## Volume per atom and density for crystals that contain indium

For 12 crystals that contain indium, volume per atom and density were calculated with PBE, using VASP. Mean atomic masses come from the formulas, not from the calculations.

```
crystal       structure  mean atomic mass (u)  volume per atom (Å³)  density (g/cm³)
Al3InP4              Cm                    40                22.118              3.0
Ti2AlIn3O9        P-3m1                    41                11.584              5.8
InAlN2               Cm                    42                13.148              5.4
CsNb2InO7        P4/mmm                    50                15.745              5.2
AlGa2InP4         P-42m                    51                22.149              3.8
YScIn2N4           Pmmm                    52                13.161              6.6
GaInN2            F-43m                    53                13.919              6.3
Al4InPb            P2/m                    72                21.745              5.5
GaIn4As2P3           Cm                    77                26.430              4.8
InCd2P             Cmcm                    93                26.146              5.9
In8SbAs6P            Cm                    95                30.033              5.3
AlGaIn2Sb3As         Cm                    96                31.526              5.0
```

The largest volume per atom belongs to AlGaIn2Sb3As (31.526 Å³), the smallest to Ti2AlIn3O9 (11.584 Å³). Crystals with a larger volume per atom mostly have a higher mean atomic mass as well. An exception: Al3InP4 has a larger volume per atom than YScIn2N4 (22.118 Å³ against 13.161 Å³), while its mean atomic mass is lower (40 u against 52 u). AlGa2InP4 is also an exception. Its volume per atom is larger than that of GaInN2 (22.149 Å³ against 13.919 Å³), yet its mean atomic mass is lower (51 u against 53 u). The volume per atom barely separates Al3InP4 from Al4InPb (22.118 Å³, 21.745 Å³). The mean atomic mass does: 40 u for Al3InP4, 72 u for Al4InPb. The 3 crystals that contain arsenic have a mean volume per atom of 29.330 Å³, the others one of 17.746 Å³.